Calculations with PBEsol in Quantum ESPRESSO 7.5 were carried out for 7 crystals that contain gallium, and the resulting formation energy and band gap are collected in the table. The mean atomic mass in the table is not a result of the calculations but follows directly from the formula.

```
crystal     structure  formation energy (eV/atom)  band gap (eV)  mean atomic mass (u)
GaInSb2N4        P3m1                       0.281          0.000                 60.51
Ga3InSb3As         Cm                      -0.131          0.000                 95.52
Ga3InSb4        P-43m                      -0.099          0.000                101.38
AlGa3Sb4          R3m                      -0.123          0.162                 90.40
MgTiGaIr        F-43m                      -0.568          1.006                 83.53
AlGaInN3         C2/m                      -0.372          1.382                 42.26
GaB3SbN3          R3m                      -0.429          2.874                 33.24
```

A higher mean atomic mass mostly goes together with a smaller band gap in this table. Exceptions exist, such as AlGa3Sb4 compared with GaInSb2N4. The mean atomic mass of AlGa3Sb4 (90.40 u) is higher than that of GaInSb2N4 (60.51 u), but its band gap (0.162 eV) is larger than 0.000 eV. A mean band gap of 1.419 eV is obtained for the 3 crystals that contain nitrogen, compared with 0.292 eV for the others.